I ran PET-OMAD-S calculations in UPET 0.3.1 for 15 crystals that contain boron, and the table gives the maximum zone-centre phonon frequency without LO shift and minimum optical phonon frequency that came out of them.

| crystal | max. phonon at Γ, no LO shift (cm⁻¹) | min. optical phonon at Γ (cm⁻¹) |
|---|---|---|
| GaB2SbP2 (P3m1) | 718 | 82.63 |
| Al3B3PN5 (Amm2) | 1371 | −289.83 |
| Ga2InBAs4 (Pm) | 580 | 35.15 |
| GaB2N3 (Imm2) | 946 | 283.50 |
| Sc6SnB2Sb (P4/mmm) | 566 | 91.04 |
| MoB4 (Immm) | 837 | 388.52 |
| GaAu2Si2B (P-6m2) | 494 | −194.45 |
| B4Sb3P (P-43m) | 662 | 121.05 |
| Al2B3AsN4 (Cm) | 1005 | 126.98 |
| YNi2B2C (I4/mmm) | 1262 | 146.34 |
| Ga5BP2N4 (P3m1) | 883 | 58.31 |
| Al2BP3 (P3m1) | 699 | 89.51 |
| Sc2InBN4 (R-3m) | 688 | −508.00 |
| AuBS2 (I-42d) | 619 | 19.60 |
| Ga4InBN6 (Cm) | 940 | −308.54 |

The maximum zone-centre phonon frequency without LO shift ranges from 494 cm⁻¹ for GaAu2Si2B to 1371 cm⁻¹ for Al3B3PN5. There is no clear tendency linking the maximum zone-centre phonon frequencies without LO shift and the minimum optical phonon frequencies of these crystals. Of the crystals in the table, 3 contain aluminium. Their mean maximum zone-centre phonon frequency without LO shift is 1025 cm⁻¹, while the others average 766 cm⁻¹. I follow the usual convention here and write imaginary phonon frequencies as negative numbers. Any negative value in the table therefore marks a structure that is not stable in this form.